### Films that contain tungsten: work function and density of states near the Fermi level

This table gives calculated work function and density of states near the Fermi level of 12 films that contain tungsten. The calculations were done with r2SCAN+rVV10 in VASP. All structures were taken from an earlier relaxation with PBE.

```
crystal        crystal structure                     film  work function (eV)  DOS within 0.2 eV of the Fermi level (states/eV per atom)
NbWSi4(010)                 Cmmm                   12.1 Å                 4.4                                                       0.38
TaW2CN2(010)                Amm2                    8.8 Å                 4.8                                                       0.41
WN(11-20)                WC type                    8.6 Å                 4.6                                                       0.45
WGe2(100)                 I4/mmm                    5.0 Å                 4.9                                                       0.48
WSiGe(010)                     –   8 Å, Ge at the surface                 4.5                                                       0.54
TiTa4WC6(010)               C2/m                    4.7 Å                 4.2                                                       0.60
TiVW2N2(100)                Imm2                    6.3 Å                 4.1                                                       0.64
WSi2(100)                 I4/mmm                    4.8 Å                 5.1                                                       0.81
RuW2Mo2(100)                   –  13 Å, Ru at the surface                 4.7                                                       0.85
CrW4(0001)                  R-3m                    9.0 Å                 4.3                                                       0.90
W2Mo(100)                   C2/m                    9.5 Å                 4.1                                                       0.97
Ta2W(110)                 P4/mmm                    4.6 Å                 4.7                                                       1.06
```

Work function and density of states near the Fermi level do not appear to be linked in any clear way here.